Listed below are 12 point defects in crystals that contain arsenic with their maximum shift of a host atom and density of states near the Fermi level, each worked out in VASP with PBEsol.

| crystal | crystal structure | defect | max. shift of a host atom (Å) | DOS within 0.4 eV of the Fermi level (states/eV per atom) |
|---|---|---|---|---|
| NiAs | NiAs type | Ni-on-As antisite, cell of 32 atoms | 0.09 | 0.63 |
| LiMnAs | P4/nmm | Li-on-As antisite, cell of 24 atoms | 0.24 | 0.54 |
| ZrZn4As2P2 | P4/mmm | P-on-Zn antisite, cell of 36 atoms | 1.86 | 0.22 |
| GaB2As3 | P3m1 | F interstitial, cell of 37 atoms | 0.07 | 0.06 |
| Na5Cd2As3 | I4/mmm | Na interstitial, cell of 31 atoms | 0.19 | 0.14 |
| MgSiAs2 | R-3m | Li interstitial, cell of 53 atoms | 0.31 | 0.37 |
| YAs | rock salt | Y vacancy, cell of 31 atoms | 0.03 | 0.28 |
| Ga2InSb2As | P3m1 | As-on-Sb antisite (next to 4 Ga), cell of 24 atoms | 0.12 | 0.10 |
| W2As3 | C2/m | W vacancy (8-fold site), cell of 29 atoms | 0.17 | 0.42 |
| Ti4As3 | I-43d | Ti vacancy, cell of 27 atoms | 0.10 | 0.73 |
| CaFe2As2 | I4/mmm | Ca vacancy, cell of 24 atoms | 0.04 | 0.68 |
| Mn2As | P4/nmm | Mn vacancy (13-fold site), cell of 23 atoms | 0.08 | 0.73 |

For these crystals, the density of states near the Fermi level and the maximum shift of a host atom appear to vary independently of each other. Looking down the maximum shift of a host atom column, the largest value belongs to the P-on-Zn antisite in ZrZn4As2P2 (1.86 Å) and the smallest to the Y vacancy in YAs (0.03 Å).